### Results for point defects in crystals that contain lithium: gap between filled and empty levels and maximum atomic spin moment

Calculated values of gap between filled and empty levels and maximum atomic spin moment for 9 point defects in crystals that contain lithium are given below. All runs used r2SCAN+rVV10 in VASP 6.6.1. Before these runs, the structures had been relaxed using PBEsol.

| crystal | crystal structure | defect | gap between filled and empty levels (eV) | max. spin moment of an atom (μB) |
|---|---|---|---|---|
| LiTaO3 | Cmcm | Sn-doped, cell of 30 atoms | 0.552 | 0.7 |
| LiAlO2 | P4_12_12 | Al vacancy, cell of 31 atoms | 0.638 | 0.6 |
| LiBO2 | P2_1/c | B vacancy, cell of 31 atoms | 1.533 | 0.5 |
| LiAgCl2 | R3m | Te-doped, cell of 28 atoms | 0.000 | 0.4 |
| Li2O | antifluorite | Li vacancy, cell of 47 atoms | 0.000 | 0.1 |
| LiAlH4 | P-43m | Cd-doped, cell of 48 atoms | 0.000 | 0.1 |
| Li6MgF8 | Fm-3m | F vacancy (5-fold site), cell of 29 atoms | 1.225 | 0.1 |
| LiH | R-3m | H vacancy, −2.4% biaxial strain in the (111) plane, cell of 53 atoms | 1.191 | 0.0 |
| Na3Li3I2Cl4 | P2/m | Cl vacancy (site 2 of 2), cell of 23 atoms | 0.357 | 0.0 |

In this table, knowing the maximum atomic spin moment of a crystal said little about its gap between filled and empty levels. Averaged over the 4 crystals that contain oxygen, the maximum atomic spin moment was 0.5 μB, against 0.1 μB for the rest.